Overview of Fermi velocity, density and volume per atom in crystals of the CsCl type

This page collects the Fermi velocity, density and volume per atom of 12 crystals of the CsCl type, as calculated with PBE in VASP.

| crystal | mean Fermi velocity (×10⁵ m/s) | density (g/cm³) | volume per atom (Å³) |
|---|---|---|---|
| DyBi | 0.976 | 10.1 | 30.6 |
| CeMg | 0.908 | 4.8 | 28.5 |
| GaTe | 8.528 | 6.5 | 25.3 |
| YSi | 4.393 | 4.4 | 22.1 |
| PdBi | 9.932 | 12.1 | 21.7 |
| ZrAl | 3.422 | 5.1 | 19.4 |
| YNi | 6.324 | 6.3 | 19.4 |
| LiHg | 11.611 | 9.3 | 18.5 |
| HfV | 3.019 | 10.4 | 18.3 |
| ZrNi | 4.301 | 7.5 | 16.6 |
| RhW | 3.912 | 15.5 | 15.4 |
| MgNi | 4.776 | 4.9 | 14.2 |

The volume per atom is largest for DyBi and smallest for MgNi, at 30.6 Å³ and 14.2 Å³ respectively. We see no consistent pattern between the density and the volume per atom among these entries. Density is the mean atomic mass divided by the volume per atom. With the mass in u and the volume in Å³, multiplying by 1.6605 gives g/cm³.